# Computed density and mean nearest-neighbour distance of crystals of space group P-4m2

CP2K was used to compute the density and mean nearest-neighbour distance of 8 crystals of space group P-4m2 with PBE. The table collects the results. The mean atomic mass is simply worked out from the chemical formula, not from the calculations. Keep in mind that a calculated crystal is not always a real one. These results do not show whether each can be made, and some exist only on paper.

| crystal | density (g/cm³) | mean nearest-neighbour distance (Å) | mean atomic mass (u) |
|---|---|---|---|
| AlBP2 | 2.59 | 2.123 | 24.9 |
| NaTiCuN2 | 3.78 | 2.135 | 32.5 |
| NaLi2AgS2 | 3.00 | 2.650 | 34.8 |
| MgCu2S2 | 4.03 | 2.436 | 43.1 |
| ZrHf2NbO8 | 8.27 | 2.060 | 55.8 |
| Hf2SiGeSe2 | 9.13 | 2.725 | 102.6 |
| Ge6SnPb5 | 6.65 | 2.774 | 132.5 |
| Hg2TeSe | 7.43 | 2.777 | 151.9 |

In most cases, the crystal with the higher mean atomic mass also has the larger mean nearest-neighbour distance. The tendency does not hold for ZrHf2NbO8 and NaTiCuN2. With 55.8 u against 32.5 u, ZrHf2NbO8 has the higher mean atomic mass, but with 2.060 Å against 2.135 Å, its mean nearest-neighbour distance is smaller. Hg2TeSe has the largest mean nearest-neighbour distance in the table, at 2.777 Å. ZrHf2NbO8 has the smallest, at 2.060 Å.